The following table gives calculated values for 10 point defects in crystals that contain gold. The distance to the site's neighbours and change in volume per atom were computed with EAM, and all runs were performed with LAMMPS.

```
crystal  crystal structure                                                               defect  mean distance to neighbours (Å)  change in volume (%)
Cu3Au                P-6m2                                                               25% Pt                           2.6825                 -2.04
MgAuPd6             P4/mmm                                           Ni-doped, cell of 32 atoms                           2.7366                 -0.56
AuPt               WC type                                           Cu-doped, cell of 36 atoms                           2.7870                 -1.05
AuPt7                Fm-3m                                                             3.57% Pd                           2.7893                 -0.15
Au3Pt4                R-3m                                                             6.25% Pd                           2.8000                 -0.26
CuAu3               P4/mmm  Pd-doped, +1.5% biaxial strain in the (001) plane, cell of 32 atoms                           2.8140                 -0.42
Au3Pt           Cu3Au type                                           Ni-doped, cell of 32 atoms                           2.8272                 -0.69
Ag3Au                P-6m2                                                             11.1% Pt                           2.8504                 -0.56
AgAu2Pd               P2/m                                                               25% Mg                           2.8659                  2.30
AgAu3           Cu3Au type                                           Pb-doped, cell of 32 atoms                           2.9988                  2.40
```

At the upper end of the range, Pb-doped AgAu3 reaches a distance to the site's neighbours of 2.9988 Å. At the lower end stands Cu3Au with 25% Pt, with 2.6825 Å. Crystals with a larger change in volume per atom tend to have a larger distance to the site's neighbours as well, although the relation is not strict. The comparison of AuPt7 with 3.57% Pd with Ag3Au with 11.1% Pt runs against this tendency. Although the change in volume per atom of AuPt7 with 3.57% Pd is larger, at -0.15 % compared with -0.56 %, its distance to the site's neighbours of 2.7893 Å is smaller than the 2.8504 Å of Ag3Au with 11.1% Pt. Taking separately the 3 crystals that contain silver, one obtains a mean distance to the site's neighbours of 2.9050 Å. The other crystals give a mean of 2.7767 Å.